# Table of effective electron mass and refractive index: crystals that contain oxygen

Each of the 11 crystals that contain oxygen below was calculated with LDA in Quantum ESPRESSO 7.5, and the table gives the resulting effective electron mass and refractive index. The crystal structures were relaxed beforehand with PBEsol, a different method from the one used for these values.

```
crystal	electron mass (mₑ)	long-wavelength refractive index
HfTiO4 (I-4m2)	0.754	2.322
SrHfO3 (R3m)	0.485	2.090
CO2 (P4_12_12)	0.908	1.817
BaTiO3 (P4mm)	0.581	2.489
MgZnO2 (P3m1)	0.250	1.948
SiO2 (rutile)	0.452	1.863
SiGeO4 (Cmmm)	0.353	1.976
GeO2 (rutile)	0.235	2.106
BaO2 (I4/mmm)	0.553	1.918
CaO2 (I4/mmm)	1.347	1.874
BaTiO3 (Amm2)	0.673	2.454
```

Sorted by refractive index, the crystals show no clear pattern in their effective electron masses. Of the crystals in the table, CaO2 has the largest effective electron mass, 1.347 mₑ, and GeO2 the smallest, 0.235 mₑ.